# Density, lattice parameter a and lattice parameter b across a set of crystals of space group Cm

For 10 crystals of space group Cm, we calculated the density, lattice parameter a and lattice parameter b with PW91, running VASP. Here is what came out. The mean atomic mass needs no calculation, since the formula fixes it.

```
crystal     density (g/cm³)    a (Å)  b (Å)  mean atomic mass (u)
Si3Ge3Pb2             5.575  13.8735   4.19                  89.6
In2AsP                4.979  14.2353   4.29                  83.9
SiGe                  3.779  13.1603   3.97                  50.4
SiGe3Sn4              5.050  16.2219   4.35                  90.1
Hf2Ti2ZnAu           10.717  11.5981   3.16                 119.2
Si3Ge3Sn2             4.425  13.6965   4.15                  67.4
Ge3TeSeS              5.055  17.6948   4.02                  76.1
SiSn                  4.363  14.1852   4.29                  73.4
Al2AsP                2.999  13.1637   3.97                  40.0
Ga4Sb2AsP             5.040  13.8435   4.19                  78.5
```

On the whole, the lattice parameter b follows the lattice parameter a upward, although some crystals may not fit the trend. The trend does not hold for Ge3TeSeS compared with SiSn. With 17.6948 Å against 14.1852 Å, Ge3TeSeS has the larger lattice parameter a, but its lattice parameter b of 4.02 Å is smaller than that of SiSn, which is 4.29 Å. If we take only the 5 crystals that contain germanium, their mean lattice parameter a is 14.9294 Å, while the rest of the table averages 13.4052 Å.